The table lists the minimum direct gap and formation energy of 10 crystals of space group R3m, calculated with PBEsol in GPAW.

```
crystal     minimum direct gap (eV)  formation energy (eV/atom)
VTlC2                          0.74                      0.9868
TlBiTeSe                       0.16                     -0.3354
MgTiAu2Ge2                     0.49                     -0.3735
Y2Ni2BiSb                      0.99                     -0.8539
Hf2NiPtGe2                     1.26                     -0.8673
Cs2SeI3Br3                     1.28                     -1.0485
CaZr2PbO6                      3.87                     -2.9025
CaTiO3                         2.97                     -3.1700
BaSrTi2O6                      2.04                     -3.2034
SrTiO3                         2.29                     -3.2353
```

In most pairs of crystals, the one with the higher formation energy has the smaller minimum direct gap. CaZr2PbO6 goes against this: its formation energy is higher than that of BaSrTi2O6 (-2.9025 eV/atom against -3.2034 eV/atom), yet its minimum direct gap is larger (3.87 eV against 2.04 eV). At the extremes of formation energy stand VTlC2 with 0.9868 eV/atom and SrTiO3 with -3.2353 eV/atom. Averaged over the 4 crystals that contain oxygen, the formation energy is -3.1278 eV/atom, against -0.4153 eV/atom for the remainder.